### Crystals of two elements and their densities of states near the Fermi level

Below you'll find the densities of states near the Fermi level of 8 crystals of two elements. Everything was calculated in FLEUR MaX-R8.1 at the PBEsol level. Just to be clear, the mean atomic mass comes from the formula, not from the calculations.

| crystal | structure | DOS within 0.2 eV of the Fermi level (states/eV per atom) | mean atomic mass (u) |
|---|---|---|---|
| ZrTi | Pmmn | 1.130 | 70 |
| Pt2Si | I4/mmm | 0.249 | 139 |
| CuRh | P3m1 | 1.043 | 83 |
| PtIr | P-3m1 | 1.472 | 194 |
| NiSn | Pnma | 0.283 | 89 |
| TiSe | NiAs type | 0.567 | 63 |
| V3B4 | Immm | 0.406 | 28 |
| Co2Cu | I4/mmm | 1.343 | 60 |

Between density of states near the Fermi level and mean atomic mass there's no clear relation in this table. Of all the crystals listed, PtIr comes out with the highest density of states near the Fermi level, 1.472 states/eV per atom, while Pt2Si has the lowest, 0.249 states/eV per atom.